For 13 crystals that contain indium we calculated the effective electron mass and band gap with mBJ in VASP. The values are set out in the following table. The crystal structures were relaxed beforehand with PBEsol.

| crystal | structure | electron mass (mₑ) | band gap (eV) |
|---|---|---|---|
| AlGaInSb3 | P3m1 | 0.06 | 0.511 |
| InBN2 | P3m1 | 0.26 | 1.527 |
| AlGaIn2P4 | R3m | 0.18 | 1.780 |
| Al3InCd2Se8 | C2 | 0.26 | 2.672 |
| In2CdS4 | spinel | 0.21 | 2.756 |
| Y2GaInO6 | P-3m1 | 0.40 | 3.029 |
| YAlInN3 | P2_1 | 0.47 | 3.183 |
| InPN2O | Cm | 0.44 | 3.478 |
| YInO3 | P3m1 | 0.45 | 3.734 |
| NbInGe2O8 | I-4m2 | 2.44 | 4.076 |
| ScInO3 | R3m | 0.42 | 4.228 |
| ScAlIn2O6 | R3 | 0.41 | 4.459 |
| AlGaIn2O6 | Imm2 | 0.43 | 4.476 |

On the whole, crystals with a larger effective electron mass also have a larger band gap. Compare YAlInN3 with ScAlIn2O6: effective electron mass 0.47 mₑ against 0.41 mₑ, band gap 3.183 eV against 4.459 eV. Here the larger effective electron mass comes with a smaller band gap, contrary to the tendency.